Using MACE 0.3.16 at the MACE-MPA-0 level, we have calculated the maximum zone-centre phonon frequency without LO shift, mean nearest-neighbour distance and formation energy of 14 crystals that contain tin. The results are collected in the table below.

```
crystal	structure	max. phonon at Γ, no LO shift (cm⁻¹)	mean nearest-neighbour distance (Å)	formation energy (eV/atom)
Ge3Sn7C2	P3m1	896	2.4303	0.4575
ZrHfSn2O6	Fm-3m	817	2.2454	-2.5021
Sr2ZrSnO6	I4/m	727	2.1936	-2.9012
RbYSn2O6	I-42m	683	2.1904	-2.1350
SrLa2SnO6	R32	603	2.1705	-2.7115
Li2SnN2	P-3m1	514	2.1244	-0.2771
Si5Sn2Pb	Cm	378	2.4947	0.2147
HfSnS4	Cm	351	2.4795	-0.7743
La2FeSnS6	Fm-3m	329	2.5324	-0.9488
Sn3TeSeS	Cm	196	2.9281	-0.3747
InCoSn2	P-6m2	190	2.6760	0.0378
Cu2AgSn	Cmcm	174	2.6835	0.0459
SnPb2Te2Se	Cm	143	3.1093	-0.4207
AuSn	NiAs type	143	2.8685	-0.1816
```

- Averaged over the 4 crystals that contain oxygen, the maximum zone-centre phonon frequency without LO shift is 708 cm⁻¹. For the other crystals the mean is 331 cm⁻¹.
- On the whole, the data show an inverse tendency, with a smaller mean nearest-neighbour distance mostly found alongside a higher maximum zone-centre phonon frequency without LO shift.
- Comparing Ge3Sn7C2 with Li2SnN2 illustrates a departure from the trend. With a maximum zone-centre phonon frequency without LO shift of 896 cm⁻¹ against 514 cm⁻¹, Ge3Sn7C2 might be expected to follow the pattern, yet its mean nearest-neighbour distance of 2.4303 Å is larger than the 2.1244 Å found for Li2SnN2.